Table of band gap and electron affinity for films with (110) faces

This table covers band gap and electron affinity for 9 films with (110) faces. The numbers come from calculations. They were run in Quantum ESPRESSO with PBEsol. The crystal structures were relaxed beforehand with PBE.

<table>
<tr><th>crystal</th><th>crystal structure</th><th>film</th><th>band gap (eV)</th><th>electron affinity (eV)</th></tr>
<tr><td>In3SbP2(110)</td><td>–</td><td>13 Å, Sb at the surface</td><td>0.338</td><td>4.0</td></tr>
<tr><td>HgSe(110)</td><td>zinc blende</td><td>6.6 Å</td><td>0.620</td><td>4.8</td></tr>
<tr><td>InP(110)</td><td>zinc blende</td><td>12.6 Å</td><td>0.959</td><td>4.2</td></tr>
<tr><td>In2Se3(110)</td><td>Imm2</td><td>11.6 Å</td><td>1.193</td><td>4.8</td></tr>
<tr><td>CsH(110)</td><td>CsCl type</td><td>8.2 Å</td><td>2.118</td><td>0.7</td></tr>
<tr><td>Ta2O5(110)</td><td>Cmmm</td><td>14.9 Å</td><td>2.291</td><td>4.2</td></tr>
<tr><td>BN(110)</td><td>zinc blende</td><td>11.5 Å</td><td>2.387</td><td>4.3</td></tr>
<tr><td>C(110)</td><td>diamond</td><td>3.8 Å, H-capped</td><td>2.797</td><td>1.1</td></tr>
<tr><td>SiO2(110)</td><td>I-4</td><td>18.8 Å</td><td>3.797</td><td>4.3</td></tr>
</table>

Compare the electron affinity with the band gap. No clear pattern appears.